Here we have calculated the maximum atomic spin moments for 9 crystals of four elements, using r2SCAN as the method and VASP as the program, and collected the results in a table. For these calculations we started from crystal structures that had been relaxed with PBE+U. The values of mean atomic mass are not outcomes of the calculations but follow from the formula of each crystal.

| crystal | structure | mean atomic mass (u) | max. spin moment of an atom (μB) |
|---|---|---|---|
| Na4MgNi3F12 | Cmmm | 26 | 1.8 |
| Na2V2MnO7 | P-42_1m | 26 | 4.4 |
| Na3Mn2PdO6 | C2/m | 32 | 4.1 |
| Sr2CaMn3O9 | Fmm2 | 35 | 2.9 |
| Sr3Mn2MoO9 | P6_3/mmc | 41 | 3.7 |
| KHfNiF7 | Cmcm | 41 | 1.8 |
| Cs3FeCo2F9 | P6_3/mmc | 50 | 3.8 |
| CsRb2CoF5 | P4/mbm | 51 | 2.7 |
| Cr2Fe2Bi2O9 | P2_1/c | 52 | 4.0 |

- A similar mean atomic mass does not guarantee a similar maximum atomic spin moment, as CsRb2CoF5 and Cr2Fe2Bi2O9 show. With 51 u and 52 u, their mean atomic mass hardly differs, but the maximum atomic spin moment is 2.7 μB and 4.0 μB respectively.
- For these crystals, the maximum atomic spin moment varies without any clear link to the mean atomic mass.
- It can also help to split the table into groups. The 4 crystals that contain fluorine have a mean maximum atomic spin moment of 2.5 μB, while the rest have a mean of 3.8 μB.

It is worth remembering that such calculations say nothing about whether each of these crystals can be produced, and a few of them exist only on paper.